## Computed longitudinal speed of sound and Grüneisen parameter for crystals that contain arsenic

The longitudinal speed of sound and Grüneisen parameter reported here for 16 crystals that contain arsenic are calculated values. I obtained them with PBEsol, as implemented in VASP 6.6.1, and list them in the table.

<table>
<tr><th>crystal</th><th>structure</th><th>longitudinal speed of sound (km/s)</th><th>Grüneisen parameter at 300 K</th></tr>
<tr><td>Al2BAsP2</td><td>I-4m2</td><td>7.37</td><td>0.58</td></tr>
<tr><td>Al4AsP3</td><td>P-4m2</td><td>7.23</td><td>0.48</td></tr>
<tr><td>V3As</td><td>Pm-3n</td><td>7.06</td><td>1.65</td></tr>
<tr><td>NbAs</td><td>I4_1md</td><td>6.08</td><td>1.49</td></tr>
<tr><td>Al3BAs4</td><td>R3m</td><td>5.91</td><td>0.68</td></tr>
<tr><td>OsAs2</td><td>Pnnm</td><td>5.65</td><td>1.39</td></tr>
<tr><td>ScCuAs2</td><td>P4/nmm</td><td>5.25</td><td>1.83</td></tr>
<tr><td>AlGa2As3</td><td>I-4m2</td><td>5.15</td><td>0.69</td></tr>
<tr><td>InBAs2</td><td>P-4m2</td><td>4.97</td><td>0.75</td></tr>
<tr><td>La2AsP</td><td>P4/mmm</td><td>4.80</td><td>1.48</td></tr>
<tr><td>BaMg2As2</td><td>P-3m1</td><td>4.76</td><td>1.27</td></tr>
<tr><td>Ga3SbAs2</td><td>I-4m2</td><td>4.50</td><td>0.75</td></tr>
<tr><td>In2AsP</td><td>R3m</td><td>4.34</td><td>0.65</td></tr>
<tr><td>BaRu2As2</td><td>I4/mmm</td><td>4.33</td><td>1.28</td></tr>
<tr><td>GaIn3As3P</td><td>R3m</td><td>4.32</td><td>0.65</td></tr>
<tr><td>GaTlAsP</td><td>R3m</td><td>4.04</td><td>0.76</td></tr>
</table>

I see no systematic connection between the Grüneisen parameter and the longitudinal speed of sound in these data. At 7.37 km/s, the longitudinal speed of sound of Al2BAsP2 is the highest in the table. The lowest longitudinal speed of sound, 4.04 km/s, belongs to GaTlAsP. The crystals BaRu2As2 and GaIn3As3P have nearly the same longitudinal speed of sound, 4.33 km/s and 4.32 km/s, yet their Grüneisen parameters differ clearly, 1.28 against 0.65.